# Crystals of space group P3m1 that contain nitrogen, calculated Poisson's ratio, elastic constant C13 and volume per atom

MACE 0.3.16 calculations with MACE-MPA-0 gave the Poisson's ratio, elastic constant C13 and volume per atom of the 9 crystals of space group P3m1 that contain nitrogen tabulated below.

| crystal | Poisson's ratio | C13 (GPa) | volume per atom (Å³) |
|---|---|---|---|
| Al2GaP2N | 0.3042 | 66.51 | 17.02 |
| TaVCN | 0.3383 | 159.09 | 10.23 |
| WMoN2 | 0.3820 | 127.14 | 11.84 |
| TaNb3N4 | 0.4112 | 185.96 | 12.87 |
| TaGaN2 | 0.3660 | 125.55 | 12.53 |
| GaBPN | 0.2579 | 42.70 | 12.17 |
| Al2PN | 0.3002 | 74.49 | 15.20 |
| NbMo3C2N2 | 0.3240 | 270.62 | 10.50 |
| AlGaInN3 | 0.2793 | 74.34 | 12.58 |

TaNb3N4 has the highest Poisson's ratio in the table (0.4112), GaBPN the lowest Poisson's ratio (0.2579). Where the Poisson's ratio is higher, the elastic constant C13 is mostly higher as well. WMoN2 is an exception: its Poisson's ratio is higher than that of NbMo3C2N2 (0.3820 against 0.3240), yet its elastic constant C13 is lower (127.14 GPa against 270.62 GPa). The 3 crystals that contain tantalum have a mean Poisson's ratio of 0.3718, the others one of 0.3079.